The table below lists the volume per atom and density of 8 crystals that contain silicon. All values were calculated with PET-OMAD-S in UPET 0.3.1.

| crystal | structure | volume per atom (Å³) | density (g/cm³) |
|---|---|---|---|
| PtSi | Pnma | 14.87 | 12.462 |
| Pd4SiGe | P-6 | 14.32 | 10.170 |
| TaWSi2C4 | P222_1 | 11.85 | 8.216 |
| Hf2Ti3SiCN3 | Imm2 | 12.67 | 7.636 |
| SiGeSn2 | Pmm2 | 27.54 | 5.096 |
| Si3GeSn4 | Pm | 27.15 | 4.830 |
| Si7Pb | Pm | 21.97 | 3.816 |
| Si5C3 | Pm | 12.37 | 2.962 |

Of the crystals in the table, PtSi had the highest density, at 12.462 g/cm³, and Si5C3 the lowest, at 2.962 g/cm³. Within this set of crystals, the volume per atom and the density showed no clear connection. In these calculations density followed from two quantities, the mean atomic mass and the volume per atom. Dividing the first, in u, by the second, in Å³, and multiplying by 1.6605 yielded g/cm³.